Results for crystals of space group I4/mmm: mean nearest-neighbour distance and density

Values of mean nearest-neighbour distance and density were calculated for 14 crystals of space group I4/mmm using TPSS in VASP and are tabulated here. No calculation is needed for the mean atomic mass, which is fixed by the formula.

```
crystal	mean atomic mass (u)	mean nearest-neighbour distance (Å)	density (g/cm³)
AgSn2	115	3.040	8.2
CaFe2As2	60	2.464	6.2
Al2NiRu	53	2.528	7.0
Al2GaN3	28	2.035	5.2
Pb3SeS2	127	2.981	7.7
Ca2GeO4	31	2.002	4.3
AuSn2	145	3.005	10.3
Ge3SeS2	60	2.693	4.8
La2CuO4	58	2.147	7.1
Zr2Cd	98	3.069	7.4
Ti2Cd	69	2.823	6.4
CsAgO	86	2.384	5.1
Hf2Cd	156	3.050	12.2
Ba2BeN2	62	2.012	5.1
```

At 12.2 g/cm³, the density of Hf2Cd is the highest in the set. The density of Ca2GeO4, 4.3 g/cm³, is the lowest. The density mostly increases along with the mean nearest-neighbour distance, with some exceptions. Compare Ge3SeS2 and La2CuO4: the mean nearest-neighbour distance is 2.693 Å for Ge3SeS2 and 2.147 Å for La2CuO4, so Ge3SeS2 has the larger mean nearest-neighbour distance. Its density is nevertheless lower, at 4.8 g/cm³ against 7.1 g/cm³. The density increases monotonically along the group series Ti2Cd 6.4 g/cm³, Zr2Cd 7.4 g/cm³, Hf2Cd 12.2 g/cm³. Averaged over the 3 crystals that contain cadmium, the density is 8.7 g/cm³. For the rest of the table the mean is 6.5 g/cm³. Zr2Cd and Hf2Cd have nearly the same mean nearest-neighbour distance (3.069 Å and 3.050 Å) but clearly different density (7.4 g/cm³ and 12.2 g/cm³).